### Table of band gap, volume per atom and density for crystals that contain titanium

Below you find the band gap, volume per atom and density of 11 crystals that contain titanium. None of these values were measured. They were calculated with LDA+U in SIESTA 5.4.2.

```
crystal     structure  band gap (eV)  volume per atom (Å³)  density (g/cm³)
TiSiSn2O8         P-1           2.17                  10.4              5.8
BaSrTi2O6      P4/mmm           2.06                  12.1              5.7
Zr2HfTiO8        C222           3.17                  13.2              5.6
ZrHfTi6O16       Pmmm           2.24                  10.8              5.2
HfTiO4         P2_1/m           3.78                  18.3              4.4
TiO2             C2/m           3.09                  11.9              3.7
Ca3TiO5        I4/mcm           2.76                  12.4              3.7
TiSiO4             P2           3.86                  16.4              2.4
TiGeO4          P-6m2           4.03                  22.7              2.2
TiSiO4         P6_3mc           4.24                  20.6              1.9
TiSiO4            I-4           4.24                  20.6              1.9
```

Now split the table into two groups. 3 crystals contain hafnium. Their mean density is 5.1 g/cm³. The remaining crystals have a mean density of 3.4 g/cm³. Now compare the band gap with the density. Crystals with a larger band gap mostly have a lower density. This is a tendency, not a strict rule. Take Zr2HfTiO8 and Ca3TiO5 as a counterexample. Their band gap values are 3.17 eV and 2.76 eV. Their density values are 5.6 g/cm³ and 3.7 g/cm³. So Zr2HfTiO8 has the larger band gap, but its density is higher.